# Formation energy and band gap for a set of crystals of space group Amm2

The table lists the formation energy and band gap of 9 crystals of space group Amm2, calculated with PBE in ABINIT.

```json
[
  {"crystal": "HfWSi4", "formation energy (eV/atom)": -0.199, "band gap (eV)": 0.000},
  {"crystal": "TiWSi4", "formation energy (eV/atom)": -0.211, "band gap (eV)": 0.000},
  {"crystal": "ZrWSi4", "formation energy (eV/atom)": -0.249, "band gap (eV)": 0.000},
  {"crystal": "Al2GaIn5P8", "formation energy (eV/atom)": -0.345, "band gap (eV)": 1.032},
  {"crystal": "HfTiSi4", "formation energy (eV/atom)": -0.553, "band gap (eV)": 0.000},
  {"crystal": "Ta2NbCN2", "formation energy (eV/atom)": -0.911, "band gap (eV)": 0.000},
  {"crystal": "Li8GePbO8", "formation energy (eV/atom)": -1.783, "band gap (eV)": 1.930},
  {"crystal": "NaLiMg2V2O8", "formation energy (eV/atom)": -2.468, "band gap (eV)": 3.586},
  {"crystal": "BaSrHfTiO6", "formation energy (eV/atom)": -3.212, "band gap (eV)": 2.857}
]
```

There is a general trend in the table. When the band gap is larger, the formation energy is in most cases lower. An exception can be seen in Al2GaIn5P8 and Ta2NbCN2. With a band gap of 1.032 eV against 0.000 eV, Al2GaIn5P8 has the larger band gap, and still its formation energy is higher: -0.345 eV/atom against -0.911 eV/atom for Ta2NbCN2. If we take only the 3 crystals that contain oxygen, the mean formation energy is -2.488 eV/atom. The crystals outside this group give a mean of -0.411 eV/atom. Consider TiWSi4 -0.211 eV/atom, ZrWSi4 -0.249 eV/atom, HfWSi4 -0.199 eV/atom. Moving one element down its group changes the formation energy, but not always in the same direction.